The table below lists maximum gap near the Fermi level, change in volume per atom and distance to the site's neighbours for 10 gallium-doped crystals, all calculated with r2SCAN in the unnamed code.

| crystal | crystal structure | defect | max. gap near the Fermi level (eV) | change in volume (%) | mean distance to neighbours (Å) |
|---|---|---|---|---|---|
| Mg5ZnSe6 | P4/mmm | Ga-doped, cell of 48 atoms | 0.3 | 0.404 | 2.748 |
| Zn2CdSe3 | P6_3mc | Ga-doped, cell of 36 atoms | 1.0 | 1.261 | 2.550 |
| In6As5P | P3m1 | Ga-doped, cell of 48 atoms | 0.2 | -0.910 | 2.478 |
| InCuSiSe4 | I-4 | Ga-doped, cell of 35 atoms | 1.4 | 0.218 | 2.412 |
| AlInP2 | P3m1 | Ga-doped, cell of 36 atoms | 1.7 | -0.030 | 2.412 |
| SiGe | R3m | Ga-doped, +0.5% biaxial strain in the (0001) plane, cell of 32 atoms | 0.6 | 0.146 | 2.406 |
| ZnCdSi2P4 | I-4 | Ga-doped, cell of 40 atoms | 1.7 | 0.059 | 2.403 |
| ZrSiC2 | R3m | Ga-doped, cell of 28 atoms | 1.4 | 1.229 | 2.152 |
| Ba2In2O5 | Ima2 | Ga-doped, cell of 36 atoms | 1.5 | -1.907 | 2.137 |
| ZnSiN2 | I-42d | Ga-doped, cell of 40 atoms | 3.6 | 0.958 | 2.002 |

In general, a larger distance to the site's neighbours goes with a smaller maximum gap near the Fermi level in this table. Ga-doped AlInP2 goes against this: its distance to the site's neighbours is larger than that of Ga-doped ZrSiC2 (2.412 Å against 2.152 Å), yet its maximum gap near the Fermi level is larger, 1.7 eV against 1.4 eV.